This table gives calculated values of the mean nearest-neighbour distance and longitudinal speed of sound for 9 crystals of space group Pm-3m. All calculations were carried out with SevenNet-0 in SevenNet.

| crystal | mean nearest-neighbour distance (Å) | longitudinal speed of sound (km/s) |
|---|---|---|
| GaIn3Sb4 | 3.0346 | 3.27 |
| Ca3MgSe4 | 2.9293 | 4.72 |
| Lu3PbS4 | 2.7818 | 3.33 |
| Lu3InS4 | 2.7356 | 3.66 |
| Gd3TiC | 2.7107 | 3.84 |
| Ca3InO | 2.6357 | 5.04 |
| SrPb3O4 | 2.6276 | 3.77 |
| ScGa3N4 | 2.1768 | 7.85 |
| ScAl3N4 | 2.1025 | 11.35 |

The longitudinal speed of sound and the mean nearest-neighbour distance broadly move in opposite directions. A crystal with a higher longitudinal speed of sound will usually have a smaller mean nearest-neighbour distance, though not always. Ca3MgSe4 and Lu3InS4 go against this tendency. The longitudinal speed of sound is higher for Ca3MgSe4 (4.72 km/s) than for Lu3InS4 (3.66 km/s), whereas the mean nearest-neighbour distance of Ca3MgSe4, 2.9293 Å, is larger than that of Lu3InS4, 2.7356 Å. GaIn3Sb4 has the largest mean nearest-neighbour distance in the table, at 3.0346 Å, whereas the smallest mean nearest-neighbour distance belongs to ScAl3N4, at 2.1025 Å.